For 13 crystals of space group Cm that contain oxygen, the table gives the volume per atom and density as calculated in SevenNet at the SevenNet-l3i5+D3(BJ) level. No calculation is needed for the mean atomic mass, since the formula determines it.

| crystal | volume per atom (Å³) | density (g/cm³) | mean atomic mass (u) |
|---|---|---|---|
| Ta2O5 | 12.978 | 8.1 | 63.1 |
| MgZnO2 | 12.024 | 4.2 | 30.4 |
| Zn2CdSn3O6 | 17.208 | 5.6 | 57.9 |
| ZrTi2Pb3O9 | 13.499 | 7.8 | 63.5 |
| Al2SiGeO7 | 10.543 | 3.8 | 24.2 |
| Sc2TaNbO8 | 13.908 | 4.9 | 41.0 |
| KPH2SeO3 | 14.857 | 2.8 | 24.9 |
| KPH2SO3 | 14.189 | 2.2 | 19.0 |
| ScInO3 | 12.796 | 5.4 | 41.6 |
| AlInO3 | 11.194 | 5.6 | 38.0 |
| Ta3SbN4O4 | 13.688 | 7.9 | 65.4 |
| Ti2SnPb3O9 | 13.068 | 8.3 | 65.3 |
| Ta3VN4O4 | 13.259 | 7.4 | 59.5 |

The volume per atom is largest for Zn2CdSn3O6, at 17.208 Å³, and smallest for Al2SiGeO7, at 10.543 Å³. No clear trend links the volume per atom to the density across these crystals.

To get the density, divide the mean atomic mass in u by the volume per atom in Å³ and multiply by 1.6605. The result is in g/cm³. With a volume per atom of 13.908 Å³ for Sc2TaNbO8 and 13.688 Å³ for Ta3SbN4O4, the two are close, yet their densities differ: 4.9 g/cm³ against 7.9 g/cm³.